### Density of states near the Fermi level and work function of films with (001) faces

The table covers 14 films with (001) faces. Their density of states near the Fermi level and work function were not measured but calculated, using rev-vdW-DF2 as implemented in VASP 6.6.1. The structures used here had first been relaxed with r2SCAN.

\begin{tabular}{lrrrr}
\hline
crystal & crystal structure & film & DOS within 0.2 eV of the Fermi level (states/eV per atom) & work function (eV) \\
\hline
Sr2VO4(001) & I4/mmm & 12.6 Å & 0.374 & 2.1 \\
TaC(001) & rock salt & 6.7 Å & 0.348 & 3.8 \\
W3Mo2(001) & C2/m & 14.9 Å & 0.684 & 4.1 \\
ZrAg(001) & P4/nmm & 6.5 Å & 2.112 & 4.2 \\
CsO2(001) & I4/mmm & 14.3 Å & 2.359 & 4.3 \\
TiGe2(001) & Fddd & 10.9 Å & 0.765 & 4.3 \\
Sr2AlO4(001) & I4/mmm & 18.7 Å & 1.078 & 4.4 \\
HfMo2Si6(001) & C222 & 19.5 Å & 0.369 & 4.4 \\
NiGe(001) & Pnma & 11.5 Å & 0.463 & 4.7 \\
Rh2WO6(001) & P4\_2/mnm & 18.0 Å & 0.440 & 4.7 \\
Ni2SiGe(001) & P2\_1/m & 11.3 Å & 0.442 & 4.7 \\
FeCo4Ni4(001) & I4/mmm & 6.9 Å & 1.394 & 5.0 \\
CuPSe(001) & Pnma & 10.7 Å & 0.500 & 5.2 \\
RhRu(001) & C2/m & 16.5 Å & 1.281 & 5.3 \\
\hline
\end{tabular}

- Across these crystals, the work function and the density of states near the Fermi level varied without any clear relation to each other.
- The mean work function was 3.9 eV for the 4 crystals that contain oxygen and 4.6 eV for the rest.
- The work function was largest for RhRu(001) and smallest for Sr2VO4(001), with values of 5.3 eV and 2.1 eV.